For 14 crystals of space group I4_1/amd we computed the volume per atom and density at the PBEsol level in the unnamed code. The results are given in the following table. We list the mean atomic mass for reference. It is taken from the formula rather than computed.

| crystal | mean atomic mass (u) | volume per atom (Å³) | density (g/cm³) |
|---|---|---|---|
| C | 12.01 | 5.6 | 3.6 |
| Mo2N | 68.64 | 11.8 | 9.7 |
| Cu | 63.55 | 12.4 | 8.5 |
| SnO2 | 50.24 | 13.7 | 6.1 |
| Os | 190.23 | 15.6 | 20.3 |
| Zn | 65.38 | 16.1 | 6.8 |
| Pt | 195.08 | 16.5 | 19.7 |
| W | 183.84 | 17.1 | 17.9 |
| Ga | 69.72 | 18.4 | 6.3 |
| Au | 196.97 | 18.6 | 17.6 |
| CaSi2 | 32.08 | 20.0 | 2.7 |
| Hf | 178.49 | 22.2 | 13.4 |
| Cd | 112.41 | 23.5 | 7.9 |
| Mg | 24.30 | 25.1 | 1.6 |

For the density, the range runs from 1.6 g/cm³ for Mg up to 20.3 g/cm³ for Os. The mean atomic mass and the density mostly move together here. A crystal with a higher mean atomic mass usually also has a higher density. The trend does not hold for Ga and Cu. The mean atomic mass is 69.72 u for Ga and 63.55 u for Cu, while the density is 6.3 g/cm³ for Ga, which is lower than the 8.5 g/cm³ of Cu. Ga has the heavier atoms but still the lower density, since they are spread over 18.4 Å³ per atom, compared with 12.4 Å³ in Cu. Likewise, Au has a higher mean atomic mass than Os (196.97 u vs. 190.23 u) but a density that is lower (17.6 g/cm³ vs. 20.3 g/cm³). Au is the less dense of the two even though its atoms are heavier. The reason is that they take up more room, with a volume per atom of 18.6 Å³ against 15.6 Å³ for Os.